Crystals of four elements compared by volume per atom, band gap and Debye temperature

The following 13 crystals of four elements were calculated with PBEsol, using VASP. For each crystal the table shows the volume per atom, band gap and Debye temperature.

| crystal | volume per atom (Å³) | band gap (eV) | elastic Debye temperature (K) |
|---|---|---|---|
| AlGa2SbAs2 (I-4m2) | 24.66 | 0.259 | 310.9 |
| ZrSnSe2S2 (C2) | 29.25 | 0.926 | 129.2 |
| Al2GaBi2P (Imm2) | 27.46 | 0.000 | 240.6 |
| SrCaW2O8 (I-4) | 13.68 | 4.147 | 310.3 |
| Na4MgCdCl8 (P2/m) | 22.53 | 3.983 | 253.5 |
| Mg3CdSe2S2 (Cmm2) | 24.78 | 2.099 | 251.9 |
| BaGaSiH (P3m1) | 19.89 | 0.441 | 354.7 |
| Ca12SiSn3O4 (Im-3m) | 21.44 | 0.000 | 439.3 |
| Cs2TeICl5 (I4mm) | 34.12 | 2.090 | 127.8 |
| GaInCu2O4 (R-3m) | 12.30 | 0.462 | 379.9 |
| Na2LiY3S6 (C2/m) | 21.33 | 2.080 | 368.1 |
| Cs2AgAuO2 (Fmmm) | 26.22 | 1.314 | 137.8 |
| RbSn2AsBr2 (P-6m2) | 31.15 | 0.000 | 172.0 |

Looking at the Debye temperature column, the largest value is 439.3 K for Ca12SiSn3O4 and the smallest is 127.8 K for Cs2TeICl5. The volume per atom and the Debye temperature tend to move in opposite directions here: a larger volume per atom usually comes with a lower Debye temperature. Ca12SiSn3O4 and SrCaW2O8 go against this trend. Ca12SiSn3O4 has the larger volume per atom of the two (21.44 Å³ against 13.68 Å³), yet its Debye temperature (439.3 K) is higher than that of SrCaW2O8 (310.3 K). Whether all of these crystals can be made is not something these calculations show, and some of them exist only on paper.